# A table of maximum zone-centre phonon frequency without LO shift, volume per atom, elastic constant C11 and elastic constant C33 for crystals of space group R-3m

Here we look at 16 crystals of space group R-3m. Their maximum zone-centre phonon frequency without LO shift, volume per atom, elastic constant C11 and elastic constant C33, as listed below, are results of calculations with SevenNet-l3i5, performed in SevenNet 0.13.0.

```
crystal      max. phonon at Γ, no LO shift (cm⁻¹)  volume per atom (Å³)  C11 (GPa)  C33 (GPa)
Zr4HfN5                                     480.4                12.165      406.5     362.41
Zr4NbN5                                     470.0                12.024      402.9     360.25
Zr3Hf2O10                                   608.0                11.187      362.0     322.26
Ta5Al2C3                                    626.0                13.858      290.1     291.37
Zr5Al2C3                                    594.2                16.679      237.3     198.30
Pd3Bi2Se2                                   209.7                21.748       82.9     146.66
Al4CuRu                                     268.7                16.890      121.6     145.35
Al2AsP                                      292.8                17.263      133.1     141.79
ZrHf                                         89.3                22.971      133.7     131.77
AlAgTe2                                     230.2                25.328       79.9      73.98
NaCu3O2                                     545.4                14.991       56.6      67.40
Cd2AuPtGe2                                  137.0                21.899       75.2      53.23
Eu2TeSe                                     109.0                32.425       55.9      45.89
LiDy4MnCd2                                  213.9                25.508       76.6      44.69
Na3LiO2                                     754.5                19.099       45.9      40.32
Cs4NbAlBr12                                 260.6                40.239       13.1      10.49
```

Among these crystals, the elastic constant C11 is highest for Zr4HfN5 and lowest for Cs4NbAlBr12, with values of 406.5 GPa and 13.1 GPa respectively. When we compare elastic constant C33 and elastic constant C11, we find that the two tend to rise together: a higher elastic constant C33 mostly goes with a higher elastic constant C11. The trend does not hold for Pd3Bi2Se2 and ZrHf. Although the elastic constant C33 of Pd3Bi2Se2 is higher (146.66 GPa compared with 131.77 GPa), its elastic constant C11 of 82.9 GPa is lower than the 133.7 GPa of ZrHf. Averaged over the 5 crystals that contain zirconium, the elastic constant C11 comes to 308.5 GPa, compared with 93.7 GPa for the others.